Density and volume per atom: values for crystals of three elements

Calculations with MACE-MPA-0 in MACE supplied the density and volume per atom shown below for 14 crystals of three elements. Mean atomic masses are derived from the formulae, not from the calculations.

| crystal | structure | mean atomic mass (u) | density (g/cm³) | volume per atom (Å³) |
|---|---|---|---|---|
| Ta3Nb3Ga4 | Amm2 | 110 | 10.8 | 16.854 |
| NiPd2Sn | Heusler | 98 | 10.5 | 15.451 |
| Ta2CN | Imm2 | 97 | 14.3 | 11.258 |
| HfZn5Ni | P4/mmm | 81 | 8.4 | 16.024 |
| Sr3Al2Sn2 | Immm | 79 | 4.2 | 31.629 |
| Zr2TiSe6 | P-3m1 | 78 | 6.0 | 21.532 |
| Zr2HfS6 | Immm | 61 | 5.0 | 20.367 |
| Zr3TiN2 | Amm2 | 58 | 6.3 | 15.243 |
| Zn3WN4 | Pm | 55 | 7.0 | 12.840 |
| BaNaP6 | Cm | 43 | 3.0 | 23.630 |
| Y2AlN3 | P-3m1 | 41 | 5.4 | 12.638 |
| SnSiO4 | F-43m | 35 | 2.5 | 22.928 |
| KTcO4 | I4_1/a | 33 | 3.0 | 18.810 |
| GaAl3N4 | R-3m | 26 | 4.9 | 8.678 |

No crystal in the table exceeds the density of Ta2CN, which is 14.3 g/cm³, and none falls below that of SnSiO4, which is 2.5 g/cm³. There is a general tendency for the density to be higher in crystals with a higher mean atomic mass.

Compared with Zn3WN4, Sr3Al2Sn2 has the higher mean atomic mass (79 u against 55 u) and yet the lower density (4.2 g/cm³ against 7.0 g/cm³). Density equals mean atomic mass divided by volume per atom. For Sr3Al2Sn2 the volume per atom is 31.629 Å³, against 12.840 Å³ for Zn3WN4, and this is enough to make Sr3Al2Sn2 the less dense crystal even though its atoms are heavier. Another exception concerns BaNaP6 and GaAl3N4. Of the two, BaNaP6 has the higher mean atomic mass, 43 u as opposed to 26 u, whereas its density is lower: 3.0 g/cm³ for BaNaP6 and 4.9 g/cm³ for GaAl3N4. Its atoms taking up more room (23.630 Å³ per atom against 8.678 Å³), BaNaP6 is less dense than GaAl3N4 in spite of being made of heavier atoms. Because density is mean atomic mass divided by volume per atom, the difference in volume decides the matter.